# How crystals that contain cadmium differ in minimum direct gap and effective hole mass

For 9 crystals that contain cadmium, the minimum direct gap and effective hole mass shown below come from calculations with revPBE, run in GPAW 26.7.0. The atoms sit where a prior relaxation with PBEsol placed them. Mean atomic mass comes straight from the formula rather than from the calculations.

<table>
<tr><th>crystal</th><th>structure</th><th>minimum direct gap (eV)</th><th>mean atomic mass (u)</th><th>hole mass (mₑ)</th></tr>
<tr><td>CdGeH2O4</td><td>Pm</td><td>1.5</td><td>31.4</td><td>1.515</td></tr>
<tr><td>V2CdO6</td><td>C2/m</td><td>2.2</td><td>34.5</td><td>1.125</td></tr>
<tr><td>MgZn2CdS4</td><td>P3m1</td><td>1.8</td><td>49.5</td><td>0.551</td></tr>
<tr><td>Cd2GeSnO6</td><td>R3</td><td>0.8</td><td>51.2</td><td>2.064</td></tr>
<tr><td>Zn2CdS3</td><td>I-4m2</td><td>1.8</td><td>56.6</td><td>0.368</td></tr>
<tr><td>Mg3Cd3Te5Se</td><td>Cm</td><td>1.3</td><td>93.9</td><td>0.283</td></tr>
<tr><td>Mg2Cd4Te5Se</td><td>Pmm2</td><td>1.3</td><td>101.3</td><td>0.271</td></tr>
<tr><td>Zn3Cd3Te5Se</td><td>Cm</td><td>0.5</td><td>104.2</td><td>0.181</td></tr>
<tr><td>Zn2Cd4Te5Se</td><td>Pmm2</td><td>0.9</td><td>108.1</td><td>0.185</td></tr>
</table>

Cd2GeSnO6 tops the list for effective hole mass with 2.064 mₑ, while Zn3Cd3Te5Se comes last with 0.181 mₑ. As a rule, the mean atomic mass falls as the effective hole mass rises in this table. The tendency has exceptions, among them Cd2GeSnO6 and V2CdO6. Although the effective hole mass of Cd2GeSnO6 is larger, at 2.064 mₑ against 1.125 mₑ, its mean atomic mass is higher: 51.2 u against 34.5 u.